Calculations with r2SCAN in VASP 6.6.1 gave the density of states near the Fermi level and substitution energy of 15 gallium-doped crystals, which are listed here.

```
crystal    crystal structure                      defect  DOS within 0.4 eV of the Fermi level (states/eV per atom)  substitution energy (eV)
TiTaSi2                P-6m2  Ga-doped, cell of 36 atoms                                                        0.5                     0.167
FeCo3B4                   Pm  Ga-doped, cell of 32 atoms                                                        0.4                     2.280
V3Ge                   Pm-3n  Ga-doped, cell of 32 atoms                                                        1.2                     0.696
Si9GeC4                   Cm  Ga-doped, cell of 28 atoms                                                        0.1                     0.209
Ag3Au             Cu3Au type  Ga-doped, cell of 32 atoms                                                        0.3                     0.259
Mn3Al10             P6_3/mmc  Ga-doped, cell of 26 atoms                                                        0.4                     0.288
Hf3Si2                P4/mbm  Ga-doped, cell of 30 atoms                                                        0.6                     0.747
Si2Ge2SnC                 Cm  Ga-doped, cell of 36 atoms                                                        0.1                    -0.699
ZrB2                  P6/mmm  Ga-doped, cell of 24 atoms                                                        0.1                     2.680
TiN                rock salt  Ga-doped, cell of 32 atoms                                                        0.4                     4.268
Si6GeC5                 Pmm2  Ga-doped, cell of 48 atoms                                                        0.1                     0.332
NaPt3B                P6/mmm  Ga-doped, cell of 30 atoms                                                        0.2                     0.259
TiAl3             Cu3Au type  Ga-doped, cell of 64 atoms                                                        0.5                     0.058
IrO2                    Pa-3  Ga-doped, cell of 24 atoms                                                        0.6                    -2.224
SrYPb6                 Fm-3m  Ga-doped, cell of 32 atoms                                                        0.4                     0.291
```

The substitution energy ranges from -2.224 eV for Ga-doped IrO2 to 4.268 eV for Ga-doped TiN. Within this set, the density of states near the Fermi level does not follow the substitution energy in any clear way. The mean substitution energy is 1.740 eV among the 3 crystals that contain boron and 0.366 eV among the others. Neutral defects are assumed throughout. The reference for exchanged atoms is the pure elements.